Table of formation energy and band gap for crystals of space group Fmmm that contain gold

For 6 crystals of space group Fmmm that contain gold, the formation energy and band gap were calculated with PBEsol, using VASP 6.6.1, and are listed below. The column of mean atomic mass is derived from the formula alone. Not all of these crystals are necessarily possible to make. Calculations of this type cannot decide that, and some exist only on paper.

| crystal | mean atomic mass (u) | formation energy (eV/atom) | band gap (eV) |
|---|---|---|---|
| CdAuSi | 112.49 | 0.1290 | 0.0 |
| Mn2Au | 102.28 | 0.1499 | 0.0 |
| Cs2AgAuO2 | 100.44 | −0.8507 | 1.3 |
| Al2Co3Au3 | 102.71 | −0.1357 | 0.0 |
| Li2CuAuO2 | 51.07 | −1.1293 | 1.2 |
| Mn4Al8Co2CuAu | 50.87 | −0.3337 | 0.0 |

Ordering the crystals by band gap shows that the formation energy is generally lower where the band gap is larger. Compared with Li2CuAuO2, Cs2AgAuO2 has a larger band gap (1.3 eV against 1.2 eV) but a formation energy that is higher (−0.8507 eV/atom against −1.1293 eV/atom). This pair runs against the tendency. In the table, the formation energy of Mn2Au (0.1499 eV/atom) is the highest, and that of Li2CuAuO2 (−1.1293 eV/atom) the lowest.